# Calculated minimum direct gap and effective electron mass of single layers that contain fluorine

Each row of the table is one of 14 single layers that contain fluorine. The columns give the minimum direct gap and effective electron mass from PBEsol calculations. GPAW was used for all of them.

```
crystal   minimum direct gap (eV)  electron mass (mₑ)
In2SbF                        0.7               0.042
SrBiS2F                       0.7               0.099
SrBiSe2F                      0.7               0.108
SrBiTe2F                      0.8               0.127
SrBiO2F                       1.4               0.202
PbBrF                         3.4               0.414
SiPH6F                        5.2               0.481
GePH6F                        4.5               0.481
Mg2Br3F                       2.3               0.521
PbClF                         4.1               0.538
CdF2                          3.8               0.550
RbF                           4.9               0.804
CsF                           4.7               0.821
PH6CF                         4.5               0.876
```

PH6CF has the largest effective electron mass here, 0.876 mₑ. In2SbF has the smallest, 0.042 mₑ. The minimum direct gap and the effective electron mass tend to go together. A larger minimum direct gap mostly comes with a larger effective electron mass. One exception is SiPH6F against CdF2. SiPH6F has the larger minimum direct gap (5.2 eV against 3.8 eV). Yet its effective electron mass is smaller: 0.481 mₑ against 0.550 mₑ.